Values of volume per atom and elastic constant C12 for 8 crystals with the fluorite structure are given below. They were calculated with MACE 0.3.16 at the MACE-MPA-0 level.

| crystal | volume per atom (Å³) | C12 (GPa) |
|---|---|---|
| CoCu2 | 14.620 | 84.82 |
| AuSn2 | 26.237 | 53.95 |
| NiSi2 | 13.468 | 135.79 |
| ZrS2 | 20.480 | 71.83 |
| AuSb2 | 26.715 | 68.17 |
| ZrO2 | 11.436 | 91.94 |
| NiAs2 | 17.122 | 95.85 |
| ZrSe2 | 23.829 | 63.03 |

AuSb2 has the largest volume per atom in the table, at 26.715 Å³. ZrO2 has the smallest, at 11.436 Å³. A higher elastic constant C12 tends to go with a smaller volume per atom. This is a tendency, not a strict rule. The tendency does not hold for NiSi2 and ZrO2. Here NiSi2 has the higher elastic constant C12, 135.79 GPa against 91.94 GPa, but a larger volume per atom, 13.468 Å³ against 11.436 Å³.